Point defects in crystals that contain zinc: change in volume per atom, maximum gap near the Fermi level and distance to the site's neighbours

The table below lists the change in volume per atom, maximum gap near the Fermi level and distance to the site's neighbours of 10 point defects in crystals that contain zinc, all calculated with PBE in VASP.

```
crystal	crystal structure	defect	change in volume (%)	max. gap near the Fermi level (eV)	mean distance to neighbours (Å)
Zn4Te2SeS	Amm2	25% Cu	-3.6	0.38	2.49
MgZnO2	R3m	Al-doped, +3% biaxial strain in the (0001) plane, cell of 28 atoms	0.0	1.62	1.83
HfZn2SnO6	R3	Nb-doped, cell of 40 atoms	0.3	2.62	2.05
ZnCdTe2	P3m1	Tl-doped, cell of 36 atoms	1.5	0.27	3.00
ZnBeO2	P3m1	Bi-doped, cell of 48 atoms	1.9	1.39	2.24
MgZn2O3	P3m1	Au-doped, +0.75% biaxial strain in the (0001) plane, cell of 24 atoms	2.3	0.41	2.25
MgZnSe2	R3m	Sb-doped, cell of 28 atoms	2.4	0.99	2.85
MgZn3O4	P-4m2	In-doped, cell of 32 atoms	2.6	0.92	2.12
ZnIn2GeO6	R-3	Bi-doped, cell of 40 atoms	6.1	0.96	2.20
ZnTe	I-4m2	25% I, −1.2% biaxial strain in the (001) plane	6.6	0.88	2.89
```

There is a tendency here: the larger the maximum gap near the Fermi level, the smaller the distance to the site's neighbours. It does not hold for every pair. Not every pair follows this. The distance to the site's neighbours of Bi-doped ZnBeO2 (2.24 Å) is larger than that of In-doped MgZn3O4 (2.12 Å), even though Bi-doped ZnBeO2 has a larger maximum gap near the Fermi level, 1.39 eV against 0.92 eV. The maximum gap near the Fermi level ranges from 0.27 eV for Tl-doped ZnCdTe2 up to 2.62 eV for Nb-doped HfZn2SnO6.